Here 10 crystals that contain zinc appear with their band gap and mean nearest-neighbour distance, each computed with PBE+D3(BJ) using VASP 6.6.1.

```
crystal            band gap (eV)  mean nearest-neighbour distance (Å)
ZnCu3O4 (P4mm)             0.000                               1.9573
ZnIn6GeN8 (P3m1)           0.000                               2.0253
ZnF2 (rutile)              3.441                               2.0436
ZnSnO2 (Pmm2)              1.287                               2.0731
Zn3SeS2 (C222)             1.161                               2.3884
LiYZn6P5 (I4mm)            0.000                               2.5153
Zn2HgAsP (P4mm)            0.000                               2.5237
Mg3Zn2S5 (I4/mmm)          0.660                               2.5409
ZnSe2 (P6_3/mmc)           0.000                               2.5866
ZnBi2Se4 (R-3m)            0.217                               2.7795
```

Compare ZnIn6GeN8 and ZnF2: similar mean nearest-neighbour distances (2.0253 Å, 2.0436 Å), clearly different band gaps (0.000 eV, 3.441 eV). Across these crystals, the band gap does not follow the mean nearest-neighbour distance in any clear way.